Crystals of space group R-3m: minimum direct gaps

Listed below are 11 crystals of space group R-3m together with their minimum direct gaps, as calculated in Quantum ESPRESSO 7.5 at the PBE level. We take the structures as relaxed with PBEsol, a separate method from the one behind the tabulated values. The column of mean atomic masses needs no calculation, since it comes straight from the formula.

```
crystal,minimum direct gap (eV),mean atomic mass (u)
KYF4,7.375,34.00
NaLaO2,4.461,48.47
KYO2,4.312,40.00
Cs2HF,3.531,71.46
LaSb5O12,3.412,52.21
ScInN2,2.591,46.95
K4BeP2,1.304,32.48
YSc2In2N5,1.198,47.85
K4ZnP2,1.141,40.53
Y2In5N7,0.882,60.71
Cu7AgO4,0.472,51.39
```

Of the crystals listed, KYF4 has the largest minimum direct gap (7.375 eV) and Cu7AgO4 the smallest (0.472 eV). In this table there is no clear relation between the mean atomic mass and the minimum direct gap. Compare NaLaO2 and YSc2In2N5: their mean atomic masses are almost equal, at 48.47 u and 47.85 u, whereas their minimum direct gaps differ markedly, at 4.461 eV and 1.198 eV.